**Crystals that contain arsenic: calculated shear modulus, Poisson's ratio and density**

The table below lists shear modulus, Poisson's ratio and density for 10 crystals that contain arsenic. All values were calculated with PBEsol in GPAW 26.7.0.

| crystal | structure | shear modulus (GPa) | Poisson's ratio | density (g/cm³) |
|---|---|---|---|---|
| KNa2As | Heusler | 14 | 0.2435 | 2.70 |
| K2AgAs | Cmcm | 12 | 0.2792 | 3.75 |
| Al8BiAs7 | Pmm2 | 37 | 0.2709 | 4.12 |
| ZnSiAsP | I2_12_12_1 | 49 | 0.2541 | 4.14 |
| AlIn3As4 | Pmm2 | 30 | 0.2891 | 5.23 |
| GaB3As4 | Pmm2 | 90 | 0.1925 | 5.32 |
| CaCd2As2 | P-3m1 | 32 | 0.2637 | 5.88 |
| FeAs2 | Pnnm | 123 | 0.1934 | 7.70 |
| Nb6As5P | C2 | 101 | 0.2663 | 7.91 |
| RuAs2 | Pnnm | 115 | 0.2234 | 8.38 |

The density and the shear modulus broadly rise together: where the density is higher, the shear modulus is mostly higher. An exception appears for AlIn3As4 and Al8BiAs7, where AlIn3As4 has the higher density (5.23 g/cm³ against 4.12 g/cm³) but a lower shear modulus (30 GPa against 37 GPa). Likewise, CaCd2As2 combines a higher density than ZnSiAsP (5.88 g/cm³ compared with 4.14 g/cm³) with a shear modulus that is lower (32 GPa compared with 49 GPa). With almost equal densities of 5.23 g/cm³ and 5.32 g/cm³, AlIn3As4 and GaB3As4 still differ clearly in shear modulus: 30 GPa against 90 GPa. The density ranges from 2.70 g/cm³ for KNa2As to 8.38 g/cm³ for RuAs2.